The volume per atom, density and band gap of 13 crystals of space group I-4m2 that contain phosphorus were calculated with PBEsol. The program was VASP 6.6.1. The results are in the table. The mean atomic mass needs no calculation of the crystal. The formula is enough. The band gaps here come from PBEsol. These are usually smaller than measured band gaps.

| crystal | volume per atom (Å³) | density (g/cm³) | mean atomic mass (u) | band gap (eV) |
|---|---|---|---|---|
| AlIn2Bi2P | 31.4 | 6.220 | 118 | 0.000 |
| GaIn2Bi2P | 31.3 | 6.606 | 125 | 0.000 |
| GaSb2AsP2 | 25.5 | 4.880 | 75 | 0.000 |
| Ga2SbAs2P | 24.8 | 4.938 | 74 | 0.000 |
| Al5As4P | 22.4 | 3.450 | 47 | 1.315 |
| In2CuPS2 | 22.3 | 4.819 | 65 | 0.000 |
| Ga2BSbP2 | 19.2 | 4.804 | 56 | 0.000 |
| KNiAgP2 | 16.9 | 5.251 | 54 | 0.000 |
| B8Sb4As3P | 15.4 | 5.585 | 52 | 0.676 |
| CaNiCuP2 | 14.3 | 5.191 | 45 | 0.000 |
| CaMnFeP2 | 14.2 | 4.993 | 43 | 0.000 |
| CaMnNiP2 | 14.1 | 5.068 | 43 | 0.000 |
| Lu2VPO8 | 12.1 | 6.400 | 47 | 3.060 |

Sort the crystals by volume per atom. The mean atomic mass then mostly grows as well. So a larger volume per atom tends to mean a higher mean atomic mass. Al5As4P has a larger volume per atom than KNiAgP2 (22.4 Å³ against 16.9 Å³). Yet its mean atomic mass is lower: 47 u against 54 u. The tendency fails for CaMnFeP2 and Lu2VPO8 too. For CaMnFeP2, the volume per atom is 14.2 Å³. For Lu2VPO8, it is 12.1 Å³. So CaMnFeP2 has the larger volume per atom. But the mean atomic mass of CaMnFeP2 is 43 u, and that of Lu2VPO8 is 47 u. The mean atomic mass of CaMnFeP2 is therefore lower. Split the table in two. The 3 crystals that contain indium have a mean volume per atom of 28.3 Å³. The rest have 17.9 Å³. Of all the crystals, AlIn2Bi2P has the largest volume per atom. It is 31.4 Å³. At the other end stands Lu2VPO8, with 12.1 Å³.